We calculated the formation energy and density of 15 crystals that contain nitrogen with SevenNet-0, using SevenNet, and collect the results in the table below. The column for the mean atomic mass contains values derived from the chemical formulae, not from the calculations.

| crystal | structure | formation energy (eV/atom) | mean atomic mass (u) | density (g/cm³) |
|---|---|---|---|---|
| ZrTi3N4 | Cmmm | −1.7367 | 36.4 | 5.83 |
| BaSiN2 | Cmce | −1.1868 | 48.4 | 5.07 |
| SiGeN2O | Cc | −1.1407 | 28.9 | 3.64 |
| Al5Ga3N8 | Pm | −1.1084 | 28.5 | 4.30 |
| Al4GaBN6 | P3m1 | −1.0855 | 22.7 | 3.75 |
| NbN | NiAs type | −1.0048 | 53.5 | 8.10 |
| Mg2GeSnN4 | Pc | −0.5073 | 37.0 | 4.65 |
| TiMo2N | P6_3/mmc | −0.3972 | 63.4 | 8.02 |
| Ag6AsNO8 | P23 | −0.3177 | 54.0 | 6.21 |
| MgSnN2 | R3m | −0.2663 | 42.8 | 4.90 |
| WN | wurtzite | −0.2241 | 98.9 | 13.75 |
| AlGa3As3N | P3m1 | −0.2054 | 59.4 | 4.73 |
| GaIn3N4 | Pm | −0.0560 | 58.8 | 6.53 |
| Re2N | P6_3/mmc | 0.0036 | 128.8 | 18.24 |
| RuMoN2 | R-3m | 0.3321 | 56.3 | 9.18 |

For the majority of entries, a crystal whose formation energy is higher than that of another also has a higher mean atomic mass. For RuMoN2 and WN the trend is reversed: RuMoN2 has the higher formation energy of the two (0.3321 eV/atom against −0.2241 eV/atom), while its mean atomic mass is lower (56.3 u against 98.9 u). Another deviation is found when Al4GaBN6 is compared with ZrTi3N4. The higher formation energy belongs to Al4GaBN6 (−1.0855 eV/atom, compared with −1.7367 eV/atom for ZrTi3N4), but the mean atomic mass of Al4GaBN6, 22.7 u, is lower than that of ZrTi3N4, 36.4 u. Values of the formation energy span the interval between −1.7367 eV/atom, found for ZrTi3N4, and 0.3321 eV/atom, found for RuMoN2.